### Surface energy and mean nearest-neighbour distance of films with (11-20) faces

I ran PET-OMat-S calculations in UPET for 8 films with (11-20) faces, and the table gives the resulting surface energy and mean nearest-neighbour distance.

```
crystal          crystal structure    film  surface energy (J/m²)  mean nearest-neighbour distance (Å)
Al4C3(11-20)                  R-3m   5.0 Å                  1.926                                 1.95
VN(11-20)                  WC type   5.4 Å                  3.033                                 1.96
CoPtSi4(11-20)                R-3m   5.8 Å                  1.305                                 2.31
Zn4CdSe5(11-20)                R3m   6.1 Å                  0.299                                 2.46
RuMo(11-20)                WC type   4.1 Å                  2.504                                 2.52
Os(11-20)                      hcp  12.4 Å                  3.833                                 2.64
Al3GaSb4(11-20)                R3m  10.9 Å                  0.524                                 2.68
Hf(11-20)                      hcp   8.0 Å                  1.839                                 3.05
```

Of all the crystals in the table, Os(11-20) came out with the highest surface energy, 3.833 J/m², while Zn4CdSe5(11-20) came out with the lowest surface energy, 0.299 J/m². Across these crystals, knowing the mean nearest-neighbour distance told little about the surface energy. A close pair in mean nearest-neighbour distance was Os(11-20) and Al3GaSb4(11-20), at 2.64 Å and 2.68 Å. Their surface energy was not close at all: 3.833 J/m² and 0.524 J/m².